Using CP2K 2026.2 at the LDA level, we obtain the effective hole mass and band gap for 6 sheets that contain tellurium. The table below summarizes them. We take the crystal structures from relaxations carried out beforehand with PBE+D3(BJ).

```
crystal	form	hole mass (mₑ)	band gap (eV)
InBi2SbTe6	single layer	0.289	0.47
CuTe2Cl	single layer	0.742	0.77
InBi2SbTe4S2	single layer	0.639	0.70
CrSiTe3	2 layers	0.250	0.48
BiSbTe3	3 layers	0.447	0.34
Sb2Te3	2 layers	0.593	0.50
```

A larger effective hole mass tends to go with a larger band gap in this table. Compare BiSbTe3 with CrSiTe3. The effective hole mass of BiSbTe3 is larger (0.447 mₑ against 0.250 mₑ), while its band gap is smaller (0.34 eV against 0.48 eV). For the effective hole mass, CuTe2Cl marks the upper end of the table at 0.742 mₑ, and CrSiTe3 marks the lower end at 0.250 mₑ.